Calculated formation energy, band gap and mean nearest-neighbour distance of crystals of four elements

The formation energy, band gap and mean nearest-neighbour distance of 9 crystals of four elements were calculated with r2SCAN in VASP and are listed below.

| crystal | structure | formation energy (eV/atom) | band gap (eV) | mean nearest-neighbour distance (Å) |
|---|---|---|---|---|
| NiRuWMo | Pmm2 | 0.086 | 0.0 | 2.6492 |
| Al12CuAgIr2 | P3m1 | -0.306 | 0.0 | 2.5319 |
| Ti2TaMoSi4 | Pmm2 | -0.351 | 0.0 | 2.6109 |
| Zn2BeTeSe2 | P3m1 | -0.734 | 1.9 | 2.3759 |
| ScCuTeS | Pmm2 | -1.103 | 0.0 | 2.4602 |
| MgZn2SeS2 | I-4m2 | -1.149 | 2.6 | 2.3866 |
| NaMgPO3 | Cmcm | -1.772 | 0.0 | 1.8583 |
| InCuSiO4 | I2_12_12_1 | -1.902 | 0.0 | 1.7617 |
| BaSc2ZrO6 | P4/mmm | -3.205 | 1.6 | 2.1460 |

The mean nearest-neighbour distance tends to be larger where the formation energy is higher. Al12CuAgIr2 and Ti2TaMoSi4 go against this. Al12CuAgIr2 has the higher formation energy (-0.306 eV/atom against -0.351 eV/atom), yet its mean nearest-neighbour distance is smaller: 2.5319 Å against 2.6109 Å.

Formation energy: maximum 0.086 eV/atom (NiRuWMo), minimum -3.205 eV/atom (BaSc2ZrO6). The 3 crystals that contain oxygen have a mean formation energy of -2.293 eV/atom, the others one of -0.593 eV/atom.